Crystals of space group Cm that contain phosphorus: density and mean nearest-neighbour distance

The following table contains the density and mean nearest-neighbour distance of 7 crystals of space group Cm that contain phosphorus. None of the values are measured. They were obtained from calculations with PET-OMat-S in UPET. The mean atomic mass needs no calculation, since it is determined by the formula of each crystal.

| crystal | density (g/cm³) | mean nearest-neighbour distance (Å) | mean atomic mass (u) |
|---|---|---|---|
| AlIn4As4P | 4.9 | 2.5881 | 81.69 |
| GaInAsP | 4.8 | 2.4737 | 72.61 |
| AlGaIn3P5 | 4.1 | 2.4428 | 59.60 |
| AlGa3AsP3 | 3.9 | 2.3930 | 50.50 |
| VMn2PO7 | 3.7 | 1.7194 | 27.62 |
| Al3GaInBP6 | 3.2 | 2.2658 | 38.51 |
| Al5BP3N3 | 2.8 | 1.9594 | 23.39 |

The density ranges from 2.8 g/cm³ for Al5BP3N3 to 4.9 g/cm³ for AlIn4As4P. The mean atomic mass and the density tend to rise together: most crystals with a higher mean atomic mass also have a higher density.

Not every pair follows this rule. With 38.51 u against 27.62 u, Al3GaInBP6 has a higher mean atomic mass than VMn2PO7, but its density is lower: 3.2 g/cm³ compared with 3.7 g/cm³. The atoms of Al3GaInBP6 occupy more room than those of VMn2PO7, at 20.0 Å³ against 12.6 Å³ per atom. This is why Al3GaInBP6 is less dense even though its atoms are heavier. The mean density is 4.5 g/cm³ among the 3 crystals that contain arsenic and 3.5 g/cm³ among those that do not.